## Computed electron affinity and ionisation energy across single layers

For 11 single layers, the electron affinity and ionisation energy were calculated with r2SCAN using VASP 6.6.1, and the table gives the results. Before these calculations, all structures had been relaxed with LDA.

\begin{tabular}{lrr}
\hline
crystal & electron affinity (eV) & ionisation energy (eV) \\
\hline
Cd2SeS & 4.286 & 5.13 \\
Sb2Te2S & 4.156 & 4.90 \\
GaIn3Se3S & 4.289 & 6.15 \\
Pb2SeS & 2.694 & 4.38 \\
TaVPbS6 & 5.620 & 6.23 \\
MnSnP2Se5S & 3.916 & 5.10 \\
ZrHfBr2N2 & 4.336 & 6.48 \\
Ge4SeS3 & 3.068 & 4.39 \\
Ge2SeS & 3.094 & 4.30 \\
Ge4Se3S & 3.146 & 4.24 \\
Sb2Te3 & 3.938 & 4.88 \\
\hline
\end{tabular}

ZrHfBr2N2 has the highest ionisation energy, 6.48 eV, while Ge4Se3S has the lowest, 4.24 eV. The electron affinity and the ionisation energy mostly rise together across the table. The tendency fails for Ge4Se3S and Pb2SeS. Although Ge4Se3S has the larger electron affinity, 3.146 eV against 2.694 eV, its ionisation energy of 4.24 eV is lower than the 4.38 eV of Pb2SeS. For the rest of the table the mean ionisation energy is 5.41 eV, compared with 4.31 eV for the 3 crystals that contain germanium. Cd2SeS and ZrHfBr2N2 match closely in electron affinity (4.286 eV, 4.336 eV) yet not in ionisation energy (5.13 eV, 6.48 eV).